### A table of crystals of space group P-62m and their volume per atom, elastic constant C11 and minimum optical phonon frequency

We calculated the volume per atom, elastic constant C11 and minimum optical phonon frequency for 14 crystals of space group P-62m with PET-OMat-S in UPET, and the results are listed below.

| crystal | volume per atom (Å³) | C11 (GPa) | min. optical phonon at Γ (cm⁻¹) |
|---|---|---|---|
| Mn3Ni3AsP2 | 12.1 | 213.3 | 108.01 |
| TiMoSi | 15.2 | 312.3 | 97.45 |
| Mg10InPb | 23.5 | 51.1 | 43.42 |
| Cs3NbAl2Si3 | 34.3 | 74.5 | 51.67 |
| Zr6GeBi2 | 22.9 | 168.3 | 73.22 |
| VPtSi | 14.5 | 292.4 | 91.75 |
| Zr3Ti3SiGe2 | 18.1 | 209.6 | 136.04 |
| ThNiPb | 22.8 | 125.0 | 43.75 |
| Zr3P2S3 | 20.1 | 217.3 | 36.27 |
| Sc3Te3N | 24.6 | 80.8 | 61.11 |
| YMgPt | 21.4 | 114.4 | 73.85 |
| Mn3Co3AsP2 | 11.9 | 267.3 | 127.81 |
| YGaPt | 19.9 | 153.9 | 73.79 |
| Mo6Si2Ge | 15.0 | 298.9 | 63.43 |

The highest elastic constant C11 belongs to TiMoSi (312.3 GPa), and the lowest to Mg10InPb (51.1 GPa). There is a tendency here: a higher elastic constant C11 usually goes along with a smaller volume per atom. The trend is not followed by TiMoSi and Mn3Ni3AsP2. The elastic constant C11 of TiMoSi is higher (312.3 GPa, against 213.3 GPa for Mn3Ni3AsP2), while the volume per atom of TiMoSi, at 15.2 Å³, is larger than the 12.1 Å³ of Mn3Ni3AsP2. Averaged over the 5 crystals that contain silicon, the elastic constant C11 is 237.5 GPa. Over all the others, it is 154.6 GPa.

Keep in mind that calculations like these don't tell us whether all of these crystals can actually be made. Some of them exist only on paper.